This table gives computed density of states near the Fermi level and distance to the site's neighbours for 14 point defects in crystals that contain platinum. The calculations used r2SCAN as implemented in the unnamed plane-wave code.

| crystal | crystal structure | defect | DOS within 0.4 eV of the Fermi level (states/eV per atom) | mean distance to neighbours (Å) |
|---|---|---|---|---|
| CoPtO2 | R-3m | 14.3% Ni | 0.24 | 1.96 |
| Mg2Pt | I4/mcm | Al-doped, cell of 24 atoms | 0.31 | 2.58 |
| Pt3Te4 | R-3m | Se-doped, cell of 28 atoms | 0.32 | 2.59 |
| Ni3PtSi4 | Pm | Ag-doped, cell of 32 atoms | 0.29 | 2.60 |
| Ba2SrPt3Sb3 | R32 | Sn-doped, cell of 36 atoms | 0.52 | 2.61 |
| NiPtGe | Pmmn | 12.5% Cu | 0.41 | 2.66 |
| PtSi | Pnma | Pd-doped, cell of 32 atoms | 0.24 | 2.67 |
| Al6NiPt3 | P3m1 | 4.17% Hg | 0.21 | 2.67 |
| Pt8Si5Ge3 | Cm | 20% As | 0.29 | 2.70 |
| AlCuPt2 | P4/mmm | Zn-doped, cell of 32 atoms | 0.22 | 2.71 |
| NiPtSi2 | Pm | 8.33% Ge | 0.27 | 2.71 |
| La8Pt5Ir | I-4 | 6.25% Hf | 0.78 | 2.77 |
| Pt3Te4Se2 | Cm | 12.5% Bi | 0.26 | 2.77 |
| V3Pt | Pm-3n | 8.33% Hf | 1.07 | 2.86 |

Among these crystals, the density of states near the Fermi level is highest for V3Pt with 8.33% Hf (1.07 states/eV per atom). It is lowest for Al6NiPt3 with 4.17% Hg (0.21 states/eV per atom). Knowing the distance to the site's neighbours of a crystal here does not indicate its density of states near the Fermi level in any clear way.